# Calculated mean nearest-neighbour distance, lattice parameter c and density of crystals of space group P422

The mean nearest-neighbour distance, lattice parameter c and density in this table belong to 8 crystals of space group P422 and result from calculations with PET-OMAD-S in UPET. The column with the mean atomic mass follows from the formula and does not depend on the calculations.

\begin{tabular}{lrrrr}
\hline
crystal & mean nearest-neighbour distance (Å) & mean atomic mass (u) & c (Å) & density (g/cm³) \\
\hline
TaNbSe8 & 2.5537 & 90.6 & 6.361 & 6.8 \\
ZrMoTe8 & 2.8479 & 120.8 & 6.920 & 6.9 \\
ZrHfGe2O8 & 1.8570 & 45.2 & 4.681 & 7.4 \\
LiAuRh2Pb8 & 2.9158 & 172.3 & 5.722 & 12.5 \\
ZrHfTi2O8 & 1.9119 & 41.1 & 4.847 & 6.6 \\
K3NaIn4Te8 & 3.0124 & 101.3 & 7.237 & 5.2 \\
V2BiSbO8 & 1.8478 & 46.7 & 4.762 & 6.4 \\
TaNbTe8 & 2.8700 & 129.5 & 6.803 & 7.5 \\
\hline
\end{tabular}

The mean nearest-neighbour distance is largest for K3NaIn4Te8, at 3.0124 Å, and smallest for V2BiSbO8, at 1.8478 Å. In general, a larger lattice parameter c goes with a larger mean nearest-neighbour distance in this table. Compare ZrMoTe8 and LiAuRh2Pb8: the lattice parameter c is 6.920 Å for ZrMoTe8 and 5.722 Å for LiAuRh2Pb8, while the mean nearest-neighbour distance is 2.8479 Å and 2.9158 Å. So ZrMoTe8 has the larger lattice parameter c but a smaller mean nearest-neighbour distance.